Here you will find 11 films that contain tellurium, each with its ionisation energy, surface energy, band gap and electron affinity as calculated in Quantum ESPRESSO 7.5 at the PBE level.

```
crystal          crystal structure    film  ionisation energy (eV)  surface energy (J/m²)  band gap (eV)  electron affinity (eV)
ZnCdTeSe(11-20)                R3m   8.8 Å                   5.476                   0.24           1.45                     4.0
TlAgTe(010)                   Pnma   4.9 Å                   3.691                   0.18           0.54                     3.1
ReMoTe2S2(110)                Imm2  10.2 Å                   4.615                   0.41           0.20                     4.4
TeO3(11-20)                   R-3c   5.1 Å                   8.683                   0.91           0.87                     7.8
CdSn2Te3(10-10)              P-3m1  11.6 Å                   4.682                   0.26           0.32                     4.4
MgTe2(111)                    Pa-3  12.3 Å                   5.572                   0.64           0.72                     4.9
GeSnTeS(010)                    Cm   4.2 Å                   4.861                   0.16           1.09                     3.8
Zn4CdTeS4(010)                 R3m   4.0 Å                   5.905                   0.19           2.49                     3.4
Te5Se(100)                      P2   5.8 Å                   5.303                   0.32           0.59                     4.7
SnPbTeSe(11-20)                R3m   6.7 Å                   4.480                   0.34           0.48                     4.0
ZnTe(110)              zinc blende   6.6 Å                   5.236                   0.26           1.67                     3.6
```

As a rule, the electron affinity and the surface energy go up together here, though not in every case. It does not hold for CdSn2Te3(10-10) and SnPbTeSe(11-20). Here the crystal with the larger electron affinity, CdSn2Te3(10-10) (4.4 eV against 4.0 eV), is also the one whose surface energy is lower (0.26 J/m² against 0.34 J/m²). Of all the crystals listed, TeO3(11-20) comes out with the highest surface energy (0.91 J/m²), while GeSnTeS(010) has the lowest (0.16 J/m²).